**Table of minimum direct gap, ionisation energy and electron affinity for single layers**

Minimum direct gap, ionisation energy and electron affinity were calculated for 8 single layers with WC in GPAW 26.7.0 and are collected below. Structures relaxed beforehand with PBE.

```
crystal	minimum direct gap (eV)	ionisation energy (eV)	electron affinity (eV)
CaZnH4O4	2.99	4.4	1.4
Hf2TiSe2S4	0.33	5.8	5.5
HfSeS	0.65	5.8	5.3
SnSeS	1.00	6.1	5.3
HfSnS4	0.88	6.6	6.3
ZrSn3S8	0.78	6.8	6.0
H3BrO	6.59	7.1	0.6
H3ClO	7.23	7.5	0.3
```

Crystals with a larger minimum direct gap mostly have a smaller electron affinity. Counterexample: minimum direct gap of HfSnS4 is larger than that of Hf2TiSe2S4 (0.88 eV, 0.33 eV), yet the electron affinity of HfSnS4 is larger (6.3 eV, 5.5 eV).